This brief covers 17 films with (001) faces. Their density of states near the Fermi level and work function were calculated with PBE, run in CP2K 2026.2. Before the calculations, the structures were relaxed using PBEsol.

```
crystal       crystal structure    film  DOS within 0.2 eV of the Fermi level (states/eV per atom)  work function (eV)
RuO2(001)                rutile  20.1 Å                                                       0.50                4.38
Ta2NbC3(001)             I4/mmm  13.3 Å                                                       0.29                3.76
Rh(001)                     fcc   3.8 Å                                                       2.24                5.27
TiAl2(001)             I4_1/amd   6.0 Å                                                       0.42                4.45
NiSi(001)                  Pmmn  18.7 Å                                                       0.35                4.66
Ti2N(001)                rutile   6.0 Å                                                       1.01                2.87
AlPt(001)                 P2_13   4.9 Å                                                       0.53                4.79
TaSiGe(001)                  C2  20.0 Å                                                       0.48                4.39
FeB(001)                   Cmcm   4.4 Å                                                       0.82                4.94
ScS(001)              rock salt  10.3 Å                                                       0.63                2.90
TiSi2(001)                 Fddd  17.0 Å                                                       0.48                3.75
Ta2VC3(001)                Immm  13.8 Å                                                       0.59                4.13
PdGe(001)                  Pnma  12.4 Å                                                       0.43                4.20
Ta6Mo(001)                 C2/m   7.2 Å                                                       1.04                3.82
Fe(001)                     fcc   6.8 Å                                                       1.00                4.62
ZrNb(001)                P2_1/m  17.0 Å                                                       1.33                3.44
RhGe(001)                  Pnma  16.1 Å                                                       0.43                4.45
```

The work function of Rh(001) is the largest in the table, at 5.27 eV, and that of Ti2N(001) the smallest, at 2.87 eV. In this table the work function and the density of states near the Fermi level show no clear relation.